## Calculated lattice parameter a and lattice parameter b of crystals of space group P2_1/c that contain arsenic

The lattice parameter a and lattice parameter b given here for 7 crystals of space group P2_1/c that contain arsenic are calculated values (SevenNet-l3i5, SevenNet). The mean atomic mass is not a calculated result but follows directly from the chemical formula.

| crystal | a (Å) | b (Å) | mean atomic mass (u) |
|---|---|---|---|
| FeAsS | 5.735 | 5.68 | 54 |
| CoAs2 | 5.939 | 5.87 | 70 |
| FeAsSe | 5.942 | 5.87 | 70 |
| NiPtAs4 | 5.950 | 5.93 | 92 |
| RuAsS | 5.971 | 5.93 | 69 |
| CoAgAs4 | 6.073 | 6.03 | 78 |
| IrAs2 | 6.149 | 6.16 | 114 |

Of the crystals in the table, IrAs2 has the largest lattice parameter a (6.149 Å) and FeAsS the smallest lattice parameter a (5.735 Å). A larger lattice parameter b is mostly accompanied by a larger lattice parameter a in this table.